## Computed elastic constant C44, formation energy and density for crystals of space group P4/mmm

Using PET-MAD-S 1.6 in UPET 0.3.1, we calculated the elastic constant C44, formation energy and density of 10 crystals of space group P4/mmm, and the results are listed below. Mean atomic mass needs no calculation of the crystal. It is fixed by the formula.

```
crystal     mean atomic mass (u)  C44 (GPa)  formation energy (eV/atom)  density (g/cm³)
LaH2F                       40.0        3.0                      −1.634              2.6
K2CaIN                      51.8       19.6                      −0.743              2.8
NaLiBr2                     47.4       12.9                      −1.846              3.3
Sc2PBr3                     60.1       23.5                      −1.599              3.9
BaSrLi2Br6                  71.8       18.4                      −2.159              4.4
GaInSe2                     85.6       21.0                      −0.452              6.2
CsTlF2                      93.8        8.7                      −2.340              6.3
TaWGe4                     109.2      157.6                       0.011             11.7
NbCu2Pt                    103.8       47.7                      −0.060             12.0
Hf3TaC4                     95.6      137.3                      −1.036             13.1
```

For elastic constant C44, the extremes are TaWGe4 (157.6 GPa), with the highest value, and LaH2F (3.0 GPa), with the lowest value. Crystals with a higher elastic constant C44 tend to have a higher formation energy as well, though there are exceptions. Exceptions exist. For Sc2PBr3, the elastic constant C44 is 23.5 GPa and the formation energy −1.599 eV/atom, for K2CaIN they are 19.6 GPa and −0.743 eV/atom, so the elastic constant C44 of Sc2PBr3 is higher while its formation energy is lower.